Here we collect the degrees of spin polarisation near the Fermi level of 19 crystals that contain oxygen. The values come from calculations with PBE, run in VASP. The mean atomic mass is set by the formula of each crystal. The calculations do not affect it.

```
crystal     structure  mean atomic mass (u)  degree of spin polarisation (%)
MnZn2CdO4          Pm                  45.3                             72.9
La2VFeO6       P4/mmm                  48.1                              9.3
LiCoO2         P4/mmm                  24.5                             46.3
Sr2TiVO6       P4/mmm                  37.0                             72.9
NaRu2BiO6          R3                  53.0                             38.6
GaInCuO4          R3m                  44.6                             88.5
CaHfRu2O6         R32                  51.7                             65.4
ZrRuPb2O6         R3m                  70.3                             96.6
LiFeO2            R3m                  23.7                             16.1
BaSrDyNbO6      F-43m                  57.6                            100.0
NbVWO6             Cm                  47.1                              5.9
NaLiFe2O4        P2/m                  25.7                             89.5
La2TiVO6       P4/mmm                  47.3                             24.7
Sr2FeOsO6      P4/mmm                  51.7                             22.9
LaIrPb2O6         R-3                  84.2                             22.2
CdCo2O3         I-4m2                  46.4                             83.2
V2CO           P4/mmm                  32.5                             13.0
Zn3CuO4            Cm                  40.5                             70.1
La2MnAlO6         R-3                  45.6                            100.0
```

The mean degree of spin polarisation near the Fermi level is 25.2 % for the 5 crystals that contain vanadium. It is 65.2 % for the remaining ones. There is no clear trend between the degree of spin polarisation near the Fermi level and the mean atomic mass among these crystals.